The table lists 7 crystals that contain arsenic with their density, elastic constant C33 and bulk modulus, calculated with LDA in SIESTA.

| crystal | structure | density (g/cm³) | C33 (GPa) | bulk modulus (GPa) |
|---|---|---|---|---|
| Zn2AsBr | R3m | 4.980 | 57 | 43.5 |
| Na3As | P6_3/mmc | 2.551 | 65 | 26.7 |
| Ga3As2P | I-4m2 | 5.015 | 123 | 78.3 |
| NbAs | I4_1md | 8.161 | 243 | 184.7 |
| MgSiAs2 | I-42d | 3.649 | 72 | 65.3 |
| AlBAs2 | P-4m2 | 4.353 | 192 | 97.3 |
| Mg2AsBr | R3m | 3.047 | 34 | 30.2 |

Comparing any two crystals, the one with the higher density usually has the higher bulk modulus too. The tendency does not hold for Zn2AsBr and MgSiAs2. Although Zn2AsBr has the higher density, 4.980 g/cm³ compared with 3.649 g/cm³, its bulk modulus of 43.5 GPa is lower than the 65.3 GPa of MgSiAs2. The highest density belongs to NbAs, at 8.161 g/cm³. The lowest belongs to Na3As, at 2.551 g/cm³.